We calculated the layer spacing and maximum atomic spin moment of 9 sheets that contain selenium with PBE+D3(BJ), using VASP, and collect the results in the table below.

```
crystal	form	layer spacing (Å)	max. spin moment of an atom (μB)
Cr2SeS2	parallel, S over Cr	9.65	2.3
VAgP2Se6	2 layers	6.57	1.8
HfVTe2Se2	2 layers	6.33	1.4
Fe2TeSe	2 layers	6.33	1.9
TiVTe2Se2	2 layers	6.26	1.3
Mn4TeSe3	2 layers	5.90	1.6
ZrVSe2S2	2 layers	5.81	1.1
VSbSe4	2 layers	5.69	0.5
VPtSe3S	2 layers	5.62	1.1
```

Values of the maximum atomic spin moment span the interval between 0.5 μB, found for VSbSe4, and 2.3 μB, found for Cr2SeS2. For the majority of entries, a crystal whose maximum atomic spin moment is larger than that of another also has a larger layer spacing. Comparing Fe2TeSe and VAgP2Se6 shows a deviation from this behaviour, since Fe2TeSe combines a larger maximum atomic spin moment (1.9 μB against 1.8 μB) with a layer spacing that is smaller (6.33 Å against 6.57 Å).